## Calculated change in volume per atom, density of states near the Fermi level and maximum atomic spin moment of point defects in crystals that contain cobalt

In the table, 9 point defects in crystals that contain cobalt are listed together with their change in volume per atom, density of states near the Fermi level and maximum atomic spin moment, obtained from PBEsol calculations performed in the unnamed plane-wave code.

```
crystal    crystal structure                      defect  change in volume (%)  DOS within 0.4 eV of the Fermi level (states/eV per atom)  max. spin moment of an atom (μB)
TaCo2            cubic Laves  Ru-doped, cell of 24 atoms                 1.574                                                      1.390                              0.39
CoNi4Ru3                P2/m  Cu-doped, cell of 32 atoms                 0.315                                                      1.387                              1.76
Nb2Co7Mo4                R3m                      25% Fe                -2.334                                                      1.298                              1.90
FeCoB                   Fmmm  Cu-doped, cell of 36 atoms                 0.168                                                      0.867                              1.78
Co3W                P6_3/mmc  Zn-doped, cell of 24 atoms                 1.025                                                      0.824                              0.30
Mn2Co2N                 Cmmm   O-doped, cell of 25 atoms                 0.794                                                      0.813                              2.29
Ga4FeCo3              P4/mmm                    12.5% Al                -0.201                                                      0.679                              0.20
TaAlCo2              Heusler   V-doped, cell of 32 atoms                -1.162                                                      0.576                              0.98
MnCo2Si              Heusler  Sb-doped, cell of 32 atoms                 2.665                                                      0.403                              3.02
```

The maximum atomic spin moments range from 0.20 μB for Ga4FeCo3 with 12.5% Al to 3.02 μB for Sb-doped MnCo2Si. No tendency linking the density of states near the Fermi level to the maximum atomic spin moment could be identified from these data. Zn-doped Co3W and O-doped Mn2Co2N have nearly the same density of states near the Fermi level (0.824 states/eV per atom and 0.813 states/eV per atom) but clearly different maximum atomic spin moments (0.30 μB and 2.29 μB).